# Density and volume per atom of crystals that contain cadmium

Here we compare 16 crystals that contain cadmium by their density and volume per atom. Every value comes from an HSE06 calculation in the unnamed code.

```
crystal	density (g/cm³)	volume per atom (Å³)
CdAg2SnTe3S (Cm)	5.7	31.496
CdHgC2N4 (P-3m1)	5.9	13.728
MgCdPb2Sb4 (I-4)	5.9	36.344
Cd2SeO (P-4m2)	6.2	21.438
Sr2CdPt (R3m)	5.4	36.794
ZnCd2HgSe4 (Cm)	6.1	27.579
Cd2Si2AsP3 (C2)	4.3	21.890
CdHgO2 (P4/mmm)	10.5	13.665
MgCdPb2As4 (I-4)	6.0	29.528
MgCd5S6 (Cm)	4.3	24.992
CdCu2PbTeS3 (Cm)	5.7	24.208
CdS (zinc blende)	4.7	25.489
ZnCd5Se6 (C2)	6.1	24.818
MgCdS2 (Cm)	3.5	24.029
MgCd2Te3 (Pm)	5.0	34.816
CdTe (NiAs type)	7.0	28.372
```

The density ranges from 3.5 g/cm³ for MgCdS2 up to 10.5 g/cm³ for CdHgO2. Knowing the density of a crystal here tells us little about its volume per atom. To get the density, divide the mean atomic mass by the volume per atom. Mass in u over volume in Å³, times 1.6605, yields g/cm³.